The table below lists maximum zone-centre phonon frequency without LO shift and volume per atom for 8 crystals of space group R-3m, calculated with BEEF-vdW in VASP.

<table>
<tr><th>crystal</th><th>max. phonon at Γ, no LO shift (cm⁻¹)</th><th>volume per atom (Å³)</th></tr>
<tr><td>Bi</td><td>106.0</td><td>38.85</td></tr>
<tr><td>ScAuTe2</td><td>229.6</td><td>33.97</td></tr>
<tr><td>ZrPbN2</td><td>528.0</td><td>15.20</td></tr>
<tr><td>BaZrN2</td><td>549.2</td><td>16.17</td></tr>
<tr><td>SrZrN2</td><td>573.0</td><td>14.83</td></tr>
<tr><td>CaZrN2</td><td>591.2</td><td>13.49</td></tr>
<tr><td>ScAuO2</td><td>618.2</td><td>14.40</td></tr>
<tr><td>MgSn3C4N8</td><td>1942.9</td><td>15.40</td></tr>
</table>

The highest maximum zone-centre phonon frequency without LO shift in the table is that of MgSn3C4N8, at 1942.9 cm⁻¹, and the lowest is that of Bi, at 106.0 cm⁻¹. In general, the maximum zone-centre phonon frequency without LO shift is lower where the volume per atom is larger. An exception is found in MgSn3C4N8 and SrZrN2: the volume per atom of MgSn3C4N8 is larger (15.40 Å³ against 14.83 Å³), but its maximum zone-centre phonon frequency without LO shift of 1942.9 cm⁻¹ is higher than the 573.0 cm⁻¹ of SrZrN2. Along CaZrN2 591.2 cm⁻¹, SrZrN2 573.0 cm⁻¹, BaZrN2 549.2 cm⁻¹, where a single element moves down its group, the maximum zone-centre phonon frequency without LO shift decreases from each member to the next. The volume per atom of ZrPbN2 is 15.20 Å³ and that of MgSn3C4N8 is 15.40 Å³, almost equal. Their maximum zone-centre phonon frequency without LO shift, however, differs clearly: 528.0 cm⁻¹ against 1942.9 cm⁻¹.